# Results for crystals of space group I-4 that contain sulfur: lattice parameter a and density

We calculated lattice parameter a and density for 10 crystals of space group I-4 that contain sulfur with PET-OMat-S in UPET 0.3.1, and the results are collected in the table below.

```
crystal	a (Å)	density (g/cm³)
ZnSO4	5.025	2.804
MgSO4	5.295	1.864
ZnCu2SiS4	5.309	3.946
AlGaCu2S4	5.353	3.865
ZnCu2GeS4	5.358	4.287
Cu2HgSnS4	5.597	5.452
Al2CdS4	5.640	3.001
GaInAg2S4	5.857	4.641
In2AgAuS4	5.900	5.494
InTlAg2S4	5.965	5.328
```

In most cases a higher density goes along with a larger lattice parameter a. ZnCu2SiS4 and Al2CdS4 are a case where it does not hold. ZnCu2SiS4 has 3.946 g/cm³ for density and Al2CdS4 has 3.001 g/cm³, yet the lattice parameter a of ZnCu2SiS4 is smaller, at 5.309 Å against 5.640 Å. Taking the 3 crystals that contain indium as one group, their mean lattice parameter a is 5.907 Å, while the rest of the table averages 5.368 Å. Of all the crystals listed, InTlAg2S4 has the largest lattice parameter a (5.965 Å) and ZnSO4 the smallest (5.025 Å).